**Crystals of space group P6_222 that contain silicon: volume per atom, density and lattice parameter c**

This table covers 9 crystals of space group P6_222 that contain silicon. Its columns hold the volume per atom, density and lattice parameter c, which we obtain from PET-OMAD-S calculations in UPET.

\begin{tabular}{lrrr}
\hline
crystal & volume per atom (Å³) & density (g/cm³) & c (Å) \\
\hline
SrPt2Si & 19.82 & 10.6 & 7.21 \\
NbSi2 & 14.40 & 5.7 & 6.57 \\
TaSi2 & 14.31 & 9.2 & 6.55 \\
SiO2 & 13.86 & 2.4 & 5.57 \\
TiSi2 & 13.79 & 4.2 & 6.49 \\
WSi2 & 13.32 & 10.0 & 6.61 \\
MoSi2 & 13.22 & 6.4 & 6.57 \\
VSi2 & 12.45 & 4.8 & 6.32 \\
CrSi2 & 11.60 & 5.2 & 6.32 \\
\hline
\end{tabular}

We find the largest lattice parameter c for SrPt2Si, at 7.21 Å, and the smallest lattice parameter c for SiO2, at 5.57 Å. The density and the lattice parameter c mostly go up together in this table.

Compare TaSi2 and NbSi2. The density of TaSi2 is higher, 9.2 g/cm³ against 5.7 g/cm³, but its lattice parameter c is smaller: 6.55 Å against 6.57 Å. The series VSi2 6.32 Å, NbSi2 6.57 Å, TaSi2 6.55 Å changes one element down a group, and the lattice parameter c goes up at some steps and down at others.